For 8 crystals of space group P4/mmm that contain oxygen, the densities of states near the Fermi level were calculated with r2SCAN using VASP. The values are given below. All structures were relaxed with LDA before these calculations were carried out. Unlike the other columns, the mean atomic mass is taken from the formula rather than from the calculations.

| crystal | mean atomic mass (u) | DOS within 0.2 eV of the Fermi level (states/eV per atom) |
|---|---|---|
| Sr2NbSnO6 | 48 | 0.34 |
| SrFe2PbO6 | 50 | 0.18 |
| Ca2TaBiO6 | 57 | 0.11 |
| Ru2SnPbO6 | 62 | 0.94 |
| Sr2TaBiO6 | 66 | 0.11 |
| NbSnPb2O6 | 72 | 0.38 |
| Ba2TaBiO6 | 76 | 0.10 |
| HfNbPb2O6 | 78 | 0.36 |

The highest density of states near the Fermi level in the table is found for Ru2SnPbO6 (0.94 states/eV per atom), and the lowest density of states near the Fermi level for Ba2TaBiO6 (0.10 states/eV per atom). In this set of crystals, density of states near the Fermi level and mean atomic mass do not appear to be related in any clear way.